### Calculated elastic constant C11, elastic constant C12, shear modulus and longitudinal speed of sound of crystals of space group P4/mmm

Listed below are the elastic constant C11, elastic constant C12, shear modulus and longitudinal speed of sound of 10 crystals of space group P4/mmm. All values were obtained from calculations with PET-OMat-S in UPET 0.3.1.

| crystal | C11 (GPa) | C12 (GPa) | shear modulus (GPa) | longitudinal speed of sound (km/s) |
|---|---|---|---|---|
| In2AgSn | 68.5 | 32.56 | 8 | 2.72 |
| KLaSn2S6 | 74.4 | 50.59 | 20 | 4.48 |
| GeSnTeS | 85.0 | 59.62 | 25 | 4.03 |
| CrCuTe2 | 98.4 | 58.56 | 23 | 3.68 |
| KPd2As2 | 115.3 | 20.11 | 29 | 3.90 |
| HfTaSi2 | 198.2 | 165.74 | 47 | 4.56 |
| Co2AgIr | 246.2 | 132.46 | 69 | 4.58 |
| Fe5Cu4Pt | 290.6 | 71.08 | 72 | 5.10 |
| VRuN2 | 362.8 | 284.89 | 70 | 7.00 |
| CoCuW2 | 438.2 | 103.80 | 81 | 4.73 |

The longitudinal speed of sound ranges from 2.72 km/s for In2AgSn to 7.00 km/s for VRuN2. For most entries, a higher shear modulus is accompanied by a higher longitudinal speed of sound.

KPd2As2 and KLaSn2S6 run against this tendency. Although KPd2As2 has the higher shear modulus (29 GPa, compared with 20 GPa for KLaSn2S6), its longitudinal speed of sound of 3.90 km/s is lower than the 4.48 km/s of KLaSn2S6. Another deviation is observed for CoCuW2 relative to VRuN2. The shear modulus of CoCuW2 is higher (81 GPa versus 70 GPa), whereas the longitudinal speed of sound of CoCuW2, at 4.73 km/s, is lower than that of VRuN2, at 7.00 km/s. Taken together, the 3 crystals that contain tin give a mean longitudinal speed of sound of 3.74 km/s, the remaining ones a mean of 4.79 km/s.